# Densities of states near the Fermi level for a set of crystals that contain phosphorus

Below are the densities of states near the Fermi level of 7 crystals that contain phosphorus. The values are results of PBE calculations carried out with CP2K. The calculations used crystal structures relaxed with r2SCAN. The mean atomic mass is not a result of the calculations. It follows directly from the chemical formula.

| crystal | structure | mean atomic mass (u) | DOS within 0.2 eV of the Fermi level (states/eV per atom) |
|---|---|---|---|
| CaPd2P2 | I4/mmm | 62.97 | 0.38 |
| Cu4SnP4 | P-43m | 55.20 | 0.48 |
| InP | WC type | 72.90 | 0.48 |
| InP | rock salt | 72.90 | 0.53 |
| Hf2P | P-62m | 129.32 | 0.68 |
| TaNb3P4 | C2/m | 72.95 | 0.72 |
| Y2PTe2S | P-3m1 | 82.67 | 1.03 |

Y2PTe2S has the highest density of states near the Fermi level (1.03 states/eV per atom) and CaPd2P2 the lowest (0.38 states/eV per atom). There is a tendency for the mean atomic mass to be higher in crystals whose density of states near the Fermi level is higher. One exception is Cu4SnP4. Its density of states near the Fermi level is higher than that of CaPd2P2 (0.48 states/eV per atom against 0.38 states/eV per atom), but its mean atomic mass, 55.20 u, is lower than that of CaPd2P2, 62.97 u.